### Crystals of space group P4/nmm: Drude plasma energy and basal-plane product of resistivity and mean free path

Here are 9 crystals of space group P4/nmm, each with its Drude plasma energy and basal-plane product of resistivity and mean free path as calculated with r2SCAN in the unnamed plane-wave code.

| crystal | Drude plasma energy (eV) | basal-plane product of resistivity and mean free path (×10⁻¹⁶ Ω m²) |
|---|---|---|
| NbGeSb | 2.2 | 42.371 |
| TaSiSb | 2.5 | 38.681 |
| TaSiP | 2.6 | 32.452 |
| TaSiAs | 2.7 | 34.547 |
| AlAgSi | 4.5 | 16.408 |
| TaSiGe | 5.7 | 12.058 |
| AgPt | 6.1 | 7.318 |
| LiAg | 6.4 | 11.051 |
| TaV | 7.0 | 4.339 |

The Drude plasma energy is highest for TaV (7.0 eV) and lowest for NbGeSb (2.2 eV). On the whole, the basal-plane product of resistivity and mean free path drops as the Drude plasma energy rises, though not in every case. TaSiAs and TaSiP are an exception. TaSiAs has a higher Drude plasma energy than TaSiP (2.7 eV and 2.6 eV), but a larger basal-plane product of resistivity and mean free path (34.547 ×10⁻¹⁶ Ω m² and 32.452 ×10⁻¹⁶ Ω m²). Averaged over the 3 crystals that contain silver, the Drude plasma energy is 5.7 eV. For the others it is 3.8 eV.